The following table gathers 10 crystals of space group I4/mmm, together with their density of states near the Fermi level and lattice parameter a as calculated at the LAK level in VASP. Unlike the other columns, the mean atomic mass was not calculated but simply follows from the formula of each crystal.

| crystal | mean atomic mass (u) | DOS within 0.2 eV of the Fermi level (states/eV per atom) | a (Å) |
|---|---|---|---|
| CaPd2Si2 | 62 | 0.51 | 4.24 |
| YPd2Si2 | 72 | 0.46 | 4.16 |
| Pt2Sn | 170 | 0.34 | 4.04 |
| BaRu2P2 | 80 | 0.33 | 4.08 |
| Sr2MoO4 | 48 | 0.33 | 3.92 |
| SrAu2Si2 | 108 | 0.29 | 4.49 |
| Pt2Ge | 154 | 0.26 | 4.02 |
| Pt2Si | 139 | 0.24 | 3.98 |
| Al3Ru2 | 57 | 0.23 | 3.11 |
| AlAu2 | 140 | 0.22 | 3.37 |

As for the density of states near the Fermi level, the two ends of the range are marked by CaPd2Si2 with 0.51 states/eV per atom and by AlAu2 with 0.22 states/eV per atom. There is a general tendency in the table for the lattice parameter a to increase as the density of states near the Fermi level increases.

Contrary to this tendency, Pt2Sn has a higher density of states near the Fermi level than SrAu2Si2 (0.34 states/eV per atom against 0.29 states/eV per atom), while its lattice parameter a is smaller (4.04 Å against 4.49 Å). Another counterexample is found in Sr2MoO4 and Pt2Ge, since Sr2MoO4 has the higher density of states near the Fermi level of the two (0.33 states/eV per atom, compared with 0.26 states/eV per atom for Pt2Ge) and yet its lattice parameter a, 3.92 Å, is smaller than the 4.02 Å of Pt2Ge.